**Calculated volume per atom and formation energy for crystals of three elements**

The table lists volume per atom and formation energy for 13 crystals of three elements, all calculated with TM in VASP 6.6.1.

\begin{tabular}{lrrr}
\hline
crystal & structure & volume per atom (Å³) & formation energy (eV/atom) \\
\hline
HfTaIr6 & Fm-3m & 14.889 & -0.7521 \\
SrPt2O6 & P-31m & 14.144 & -1.0637 \\
Sn3PbTe4 & Pm-3m & 31.715 & -0.3207 \\
Ta6Si2Ge & P-62m & 16.323 & -0.4390 \\
Hf3Ta5N8 & Amm2 & 10.884 & -1.4096 \\
NbCo2Pt & Heusler & 13.446 & -0.1516 \\
CaCu2Ge2 & I4/mmm & 16.810 & -0.4048 \\
Cu2PbO2 & I4\_1/amd & 14.616 & -0.6093 \\
Ca2VO4 & I4/mmm & 11.989 & -2.9022 \\
ZnGeAs2 & I-42d & 22.219 & -0.0992 \\
LiInO2 & R-3m & 10.858 & -1.8561 \\
TaCu3Se4 & P-43m & 21.298 & -0.2020 \\
SrZnSi & P6\_3/mmc & 23.188 & -0.4313 \\
\hline
\end{tabular}

Sn3PbTe4 has the largest volume per atom of the set, 31.715 Å³, while the smallest volume per atom is that of LiInO2, 10.858 Å³. Set side by side, volume per atom and formation energy mostly move in the same direction, a larger volume per atom going with a higher formation energy. An exception is Ta6Si2Ge against NbCo2Pt. Its volume per atom is larger (16.323 Å³ against 13.446 Å³), yet its formation energy is lower (−0.4390 eV/atom against −0.1516 eV/atom).